### Crystals that contain lithium: density and mean nearest-neighbour distance

What follows is a table of density and mean nearest-neighbour distance for 7 crystals that contain lithium, computed with MACE-MPA-0 in MACE 0.3.16. Unlike the other columns, the mean atomic mass follows from the formula alone.

```
crystal                mean atomic mass (u)  density (g/cm³)  mean nearest-neighbour distance (Å)
LiIn7 (P-6m2)                        101.34              6.5                                 3.21
LiTbSn (half-Heusler)                 94.86              6.5                                 2.86
Li2CoCl4 (Cmmm)                       30.66              2.6                                 2.48
NaLi2CrF6 (Fm-3m)                     20.29              2.4                                 2.16
Li4PbO4 (Cmcm)                        33.22              4.8                                 1.99
Li2Fe3TeO8 (P6_3mc)                   31.21              4.6                                 1.98
NaLi7O4 (R-3m)                        11.30              1.4                                 1.87
```

The largest mean nearest-neighbour distance in the table belongs to LiIn7 at 3.21 Å, and the smallest to NaLi7O4 at 1.87 Å. Crystals with a larger mean nearest-neighbour distance mostly have a higher mean atomic mass as well, though not in every case.

Not every crystal follows the trend. For Li2CoCl4 the mean nearest-neighbour distance is 2.48 Å, larger than the 1.99 Å of Li4PbO4, and still its mean atomic mass (30.66 u) is lower than that of Li4PbO4 (33.22 u). One more exception concerns NaLi2CrF6 and Li2Fe3TeO8. The mean nearest-neighbour distance is 2.16 Å for NaLi2CrF6 and 1.98 Å for Li2Fe3TeO8, so the mean nearest-neighbour distance of NaLi2CrF6 is larger. Even so, NaLi2CrF6 ends up with a mean atomic mass of 20.29 u, which is lower than the 31.21 u of Li2Fe3TeO8.